**Volume per atom, minimum optical phonon frequency and maximum zone-centre phonon frequency without LO shift for a set of crystals of space group Pmm2 that contain nitrogen**

Calculations with the unnamed plane-wave code at the PBEsol level furnish the volume per atom, minimum optical phonon frequency and maximum zone-centre phonon frequency without LO shift of the 11 crystals of space group Pmm2 that contain nitrogen collected in the following table. The mean atomic mass depends only on the formula and is therefore not a calculated quantity.

```
crystal	volume per atom (Å³)	min. optical phonon at Γ (cm⁻¹)	max. phonon at Γ, no LO shift (cm⁻¹)	mean atomic mass (u)
NbWCN	10.520	204	669.5	75.7
Ga4SbAs2N	20.453	53	540.5	70.6
Nb3MoN4	10.278	177	655.0	53.8
TiNb3N4	10.163	181	677.5	47.8
HfNbN2	11.154	164	550.6	74.9
AlGaSbN	18.198	100	714.1	58.1
Ta2NbRuN4	10.495	-215	629.9	76.5
GaSbAsN	19.086	84	437.4	70.1
Al2GaInN4	11.803	119	701.8	36.8
TaMoCN	10.419	197	683.7	75.7
TaWCN	10.474	173	686.2	97.7
```

The minimum optical phonon frequency and the volume per atom broadly move in opposite directions: where the one is higher, the other is usually smaller. Compare NbWCN with Nb3MoN4: the minimum optical phonon frequency is higher for NbWCN (204 cm⁻¹, against 177 cm⁻¹), whereas the volume per atom is larger (10.520 Å³, against 10.278 Å³). The volume per atom is largest for Ga4SbAs2N, with 20.453 Å³, and smallest for TiNb3N4, with 10.163 Å³. If one separates the 3 crystals that contain antimony from the others, the mean volume per atom is 19.246 Å³ in the first group and 10.663 Å³ in the second.

Negative entries in the table of phonon frequencies are to be read as imaginary frequencies. Their presence shows that the structure, as given, is not stable.